### Crystals of two elements: minimum direct gaps

Minimum direct gaps, calculated with TASK in VASP 6.6.1, for 9 crystals of two elements. Values are below. Crystal structures: relaxed with r2SCAN+D3(BJ) first. The values here were calculated on those. The mean atomic mass column comes from the formula, not from the calculations.

| crystal | structure | mean atomic mass (u) | minimum direct gap (eV) |
|---|---|---|---|
| AsP5 | Cm | 38.3 | 0.5 |
| SnS2 | P6_3/mmc | 60.9 | 1.0 |
| In2S3 | R-3m | 65.2 | 1.9 |
| SbP5 | Cm | 46.1 | 0.7 |
| SnS2 | P6_3mc | 60.9 | 2.4 |
| MoS2 | P6_3/mmc | 53.4 | 1.9 |
| GaTe | P6_3/mmc | 98.7 | 1.8 |
| HfS2 | CdI2 type | 80.9 | 2.8 |
| BiP5 | Cm | 60.6 | 0.8 |

HfS2 has the largest minimum direct gap in the table, 2.8 eV. AsP5 has the smallest, 0.5 eV. Trend: larger minimum direct gap, higher mean atomic mass. It holds for most rows, not all. Not all pairs follow. For SnS2 (P6_3mc), minimum direct gap is 2.4 eV and mean atomic mass is 60.9 u. For GaTe, minimum direct gap is 1.8 eV and mean atomic mass is 98.7 u. So the larger minimum direct gap comes with the lower mean atomic mass here. MoS2 and SnS2 (P6_3/mmc) are another exception. MoS2 has the larger minimum direct gap (1.9 eV against 1.0 eV), but its mean atomic mass is lower (53.4 u against 60.9 u). Down the group, minimum direct gap goes up every step: AsP5 0.5 eV, SbP5 0.7 eV, BiP5 0.8 eV.